## Point defects in crystals that contain gold: change in volume per atom and density of states near the Fermi level

This table summarizes calculated values of change in volume per atom and density of states near the Fermi level for 11 point defects in crystals that contain gold. Each value comes from r2SCAN, as implemented in VASP.

```
crystal     crystal structure                                            defect  change in volume (%)  DOS within 0.4 eV of the Fermi level (states/eV per atom)
Ag2Au               CdI2 type                                            25% In                 5.753                                                        0.3
AgAu                  WC type                                          12.5% Cd                 0.903                                                        0.3
Cu5AuSn6                P-3m1                                          16.7% Sb                 0.536                                                        0.3
In2Au2BiSb              P-4m2                                          12.5% Sn                 0.365                                                        0.4
LaAuSn                 P6_3mc  25% Li, +1.2% biaxial strain in the (0001) plane                 0.251                                                        0.2
MgAu                CsCl type                        Zn-doped, cell of 32 atoms                -0.030                                                        0.3
KIn6Au4                 P-6m2                                          8.33% Cd                -0.334                                                        0.3
MgAu2                  I4/mmm                                          11.1% Zn                -0.612                                                        0.3
Cu5AuSn2                 Amm2                                          12.5% As                -0.860                                                        0.3
Ga2InAu2             P6_3/mmc                        Al-doped, cell of 30 atoms                -1.480                                                        0.3
K2AuBr4                P4/mmm                        Ca-doped, cell of 28 atoms                -2.209                                                        0.3
```

At one end of the range stands Ag2Au with 25% In, with a change in volume per atom of 5.753 %, and at the other Ca-doped K2AuBr4, with -2.209 %. Within this table, the density of states near the Fermi level and the change in volume per atom show no clear relation to each other.